### Table of band gap, electron affinity and ionisation energy for films with (11-20) faces

This table gives band gap, electron affinity and ionisation energy for 15 films with (11-20) faces. Calculations done in SIESTA at the AM05 level. Geometry came from an earlier relaxation with PBE, not with the method used here.

\begin{tabular}{lrrrrr}
\hline
crystal & crystal structure & film & band gap (eV) & electron affinity (eV) & ionisation energy (eV) \\
\hline
Li3LaSeC(11-20) & P3m1 & 10.1 Å & 1.234 & 1.3 & 2.578 \\
Si2GeSn(11-20) & P3m1 & 6.1 Å, H-capped & 1.890 & 3.0 & 4.916 \\
Al4SbAs2P(11-20) & R3m & 4.1 Å & 1.922 & 3.5 & 5.404 \\
Mg4CdSe5(11-20) & R3m & 8.5 Å & 2.422 & 3.5 & 5.950 \\
Ga2BiP(11-20) & R3m & 8.4 Å & 0.733 & 3.6 & 4.283 \\
Al2BiAs(11-20) & P3m1 & 10.7 Å & 0.796 & 3.6 & 4.374 \\
Ga5SbAs4(11-20) & R3m & 8.3 Å & 1.048 & 3.7 & 4.745 \\
Ga3B2SbAs4(11-20) & R3m & 3.9 Å & 1.354 & 3.8 & 5.128 \\
CdZnS2(11-20) & P3m1 & 8.0 Å & 2.330 & 3.8 & 6.139 \\
AlGa2InAs4(11-20) & R3m & 10.3 Å & 0.910 & 4.0 & 4.877 \\
Al2GaInN4(11-20) & P3m1 & 6.5 Å & 1.442 & 4.0 & 5.410 \\
GaSe(11-20) & NiAs type & 7.7 Å & 0.784 & 4.1 & 4.851 \\
Al3AsP2(11-20) & P3m1 & 7.9 Å & 1.247 & 4.1 & 5.382 \\
AlAuO2(11-20) & P6\_3/mmc & 7.3 Å & 0.732 & 4.2 & 4.916 \\
In5AsP4(11-20) & R3m & 6.4 Å & 0.700 & 4.3 & 5.017 \\
\hline
\end{tabular}

Largest value of band gap is for Mg4CdSe5(11-20) (2.422 eV). Smallest is for In5AsP4(11-20) (0.700 eV). Sorting by ionisation energy roughly sorts by band gap too. A higher ionisation energy mostly goes with a larger band gap. One case that does not fit: In5AsP4(11-20) against Li3LaSeC(11-20). The ionisation energy of In5AsP4(11-20) is higher (5.017 eV against 2.578 eV). Its band gap is smaller (0.700 eV against 1.234 eV). Same for AlAuO2(11-20) and Ga5SbAs4(11-20). AlAuO2(11-20) has the higher ionisation energy, 4.916 eV against 4.745 eV. Its band gap of 0.732 eV is still smaller than the 1.048 eV of Ga5SbAs4(11-20).